Results for bismuth-doped crystals: substitution energy and distance to the site's neighbours

Here are 13 bismuth-doped crystals. For each one we give the substitution energy and distance to the site's neighbours, calculated with SevenNet-0 in SevenNet.

```
crystal    crystal structure                      defect  substitution energy (eV)  mean distance to neighbours (Å)
Si2GeSnO8                 Pm  Bi-doped, cell of 48 atoms                      3.40                            2.152
SiC                 wurtzite  Bi-doped, cell of 36 atoms                      4.95                            2.202
HfSnO4                Pmn2_1  Bi-doped, cell of 24 atoms                      2.28                            2.247
LiNbO3                   R3c  Bi-doped, cell of 40 atoms                      3.85                            2.376
TaN                  WC type  Bi-doped, cell of 36 atoms                      5.87                            2.469
NiSi2               fluorite  Bi-doped, cell of 24 atoms                      1.90                            2.480
ZnS                 wurtzite  Bi-doped, cell of 36 atoms                      3.06                            2.601
Si                   diamond  Bi-doped, cell of 54 atoms                      1.00                            2.651
FeCu2SnS4               Fmm2  Bi-doped, cell of 32 atoms                      0.59                            2.660
Si2Sn                  I-4m2  Bi-doped, cell of 30 atoms                      0.81                            2.683
Al4SbAs3                Pmm2  Bi-doped, cell of 32 atoms                      0.69                            2.730
Mo3Sn                  Pm-3n  Bi-doped, cell of 32 atoms                      2.05                            2.886
Ge2Sn3                  R-3m  Bi-doped, cell of 30 atoms                     -0.04                            2.912
```

Bi-doped Ge2Sn3 has the largest distance to the site's neighbours in the table, at 2.912 Å. Bi-doped Si2GeSnO8 has the smallest distance to the site's neighbours, at 2.152 Å. In most cases a higher substitution energy goes with a smaller distance to the site's neighbours. The tendency does not always hold. For Bi-doped TaN the substitution energy is 5.87 eV, for Bi-doped Si2GeSnO8 it is 3.40 eV. The distance to the site's neighbours of Bi-doped TaN is 2.469 Å, which is larger than the 2.152 Å of Bi-doped Si2GeSnO8. Among the crystals that contain oxygen, 3 in all, the mean distance to the site's neighbours is 2.258 Å. Among the others it is 2.627 Å. A note on the defects: they carry no charge, and their energies assume atoms are exchanged with the pure elements.